Computed formation energy, mean nearest-neighbour distance and density for crystals of space group P2/m that contain platinum

The values in this table come from PBE calculations in SIESTA and cover the formation energy, mean nearest-neighbour distance and density of 14 crystals of space group P2/m that contain platinum. We take the mean atomic mass from the formula, not from the calculations.

```
crystal      mean atomic mass (u)  formation energy (eV/atom)  mean nearest-neighbour distance (Å)  density (g/cm³)
Al3Pt                       69.01                      −0.364                                 2.59             6.88
CoPtRu2Si8                  56.74                      −0.351                                 2.38             6.27
Nb12AlAgPt2                102.49                      −0.215                                 2.66             9.64
Ta12AlAgPt2                168.53                      −0.184                                 2.66            15.87
FeNiPdPt                   104.01                      −0.121                                 2.66            12.62
Fe2NiPt                     91.37                      −0.091                                 2.60            11.82
Cu5Pt                       85.47                      −0.072                                 2.55            11.23
Ag2Au2Pt                   160.95                      −0.038                                 2.88            15.52
Au2PdPt                    173.86                      −0.018                                 2.87            17.26
AgAu2Pt                    174.22                      −0.002                                 2.86            16.78
AlAgPt2Mo12                104.78                       0.004                                 2.55            11.03
NiPtMo2                    111.42                       0.018                                 2.68            12.69
AlAgPt2W12                 170.69                       0.140                                 2.58            17.66
PtIr3                      192.94                       0.274                                 2.67            21.19
```

The largest mean nearest-neighbour distance belongs to Ag2Au2Pt (2.88 Å), the smallest to CoPtRu2Si8 (2.38 Å). Where the mean nearest-neighbour distance is larger, the mean atomic mass is mostly higher too. Counter to this tendency, the mean atomic mass of Nb12AlAgPt2 (102.49 u) is lower than that of AlAgPt2W12 (170.69 u), even though the mean nearest-neighbour distance of Nb12AlAgPt2 is larger (2.66 Å vs 2.58 Å). A close match in mean nearest-neighbour distance (2.68 Å for NiPtMo2, 2.67 Å for PtIr3) comes with a clear difference in mean atomic mass (111.42 u for NiPtMo2, 192.94 u for PtIr3).